**Elastic constant C12 and elastic constant C33 of crystals of space group R-3m**

This table holds elastic constant C12 and elastic constant C33 for 12 crystals of space group R-3m. The calculations used PET-MAD-S 1.6 as implemented in UPET. Unlike the other columns, the mean atomic mass follows directly from the formula.

```
crystal	C12 (GPa)	C33 (GPa)	mean atomic mass (u)
CuBiBr4	25.0	27.4	98.69
Ba2AuClO2	39.0	56.1	89.85
AgHF2	39.4	88.5	36.72
Li4InCuSn2	23.2	110.4	55.44
Al7Pb	59.3	114.1	49.51
YHf2	37.8	135.3	148.63
Li4AgF5	47.3	163.3	23.06
ScHfH4	67.1	202.9	37.91
PtSnO2	97.4	327.7	86.45
Ta3NbC4	130.3	354.7	85.47
Ta3WC4	160.1	407.4	96.84
VMoC2	150.2	419.0	42.73
```

The elastic constant C12 is highest for Ta3WC4, with 160.1 GPa, and lowest for Li4InCuSn2, with 23.2 GPa. The elastic constant C12 and the elastic constant C33 mostly go together: a higher elastic constant C12 usually means a higher elastic constant C33. Compare Ba2AuClO2 and Li4InCuSn2. Ba2AuClO2 has a higher elastic constant C12 (39.0 GPa, against 23.2 GPa for Li4InCuSn2), but a lower elastic constant C33 (56.1 GPa, against 110.4 GPa). A further case is AgHF2 against YHf2. With 39.4 GPa, AgHF2's elastic constant C12 is higher than the 37.8 GPa of YHf2. Even so, AgHF2's elastic constant C33 of 88.5 GPa is lower than the 135.3 GPa of YHf2. Crystals that contain carbon (3 of them) average 146.9 GPa in elastic constant C12, the rest 48.4 GPa.